Formation energy and density of states near the Fermi level in crystals that contain phosphorus

I ran r2SCAN calculations in VASP for 10 crystals that contain phosphorus, and the table collects the resulting formation energy and density of states near the Fermi level.

| crystal | structure | formation energy (eV/atom) | DOS within 0.2 eV of the Fermi level (states/eV per atom) |
|---|---|---|---|
| Al4PN3 | P3m1 | −1.184 | 0.0 |
| Y3AlP4 | Pm-3m | −1.354 | 0.1 |
| Al3SbPN | Cm | −0.588 | 0.1 |
| AlP | WC type | −0.133 | 0.3 |
| Sr2Ti2P2OF2 | I4/mmm | −2.658 | 0.4 |
| Zn3GaAs2P | P-6m2 | −0.047 | 0.5 |
| BaSn2AsP | P4mm | −0.288 | 0.5 |
| InIrP | half-Heusler | −0.044 | 0.5 |
| InP | I4/mcm | 0.228 | 0.5 |
| WP | zinc blende | 0.563 | 1.3 |

WP has the highest density of states near the Fermi level here (1.3 states/eV per atom), while Al4PN3 sits at the other end with 0.0 states/eV per atom. I see a general tendency for the density of states near the Fermi level to be higher when the formation energy is higher. It is a tendency, not a law. Al3SbPN and Sr2Ti2P2OF2 break the pattern. With −0.588 eV/atom, Al3SbPN has the higher formation energy (against −2.658 eV/atom for Sr2Ti2P2OF2), while its density of states near the Fermi level of 0.1 states/eV per atom is lower than the 0.4 states/eV per atom of Sr2Ti2P2OF2. The 4 crystals that contain aluminium average 0.1 states/eV per atom in density of states near the Fermi level. The remaining ones average 0.6 states/eV per atom.